Below are PET-OMAD-S results for 12 crystals that contain boron. The calculations were run in UPET 0.3.1 and give the elastic constant C33 and entropy at 298 K of each crystal.

| crystal | structure | C33 (GPa) | entropy at 298 K (J/(K·mol of atoms)) |
|---|---|---|---|
| B3AsN2 | I-4m2 | 518.84 | 8.10 |
| WB | I4_1/amd | 508.36 | 21.54 |
| B2PN | P-4m2 | 491.07 | 8.00 |
| MoB | I4_1/amd | 480.67 | 17.71 |
| HfTi3B8 | P6/mmm | 399.05 | 10.87 |
| Ni2B | I4/mcm | 386.43 | 20.76 |
| LuCo3B2 | P6/mmm | 340.20 | 24.18 |
| YB2 | P6/mmm | 312.58 | 15.33 |
| AlB2AsP2 | I-4m2 | 230.70 | 16.59 |
| Ga2BAs3 | P3m1 | 174.85 | 28.64 |
| InBAs2 | P-4m2 | 144.38 | 28.80 |
| LuBSe3 | R-3c | 61.25 | 37.13 |

Crystals with a higher elastic constant C33 tend to have a lower entropy at 298 K. The trend is not strict. Compare WB with YB2. The elastic constant C33 is 508.36 GPa for WB and 312.58 GPa for YB2. The entropy at 298 K, however, is 21.54 J/(K·mol of atoms) for WB and 15.33 J/(K·mol of atoms) for YB2, so that of WB is higher.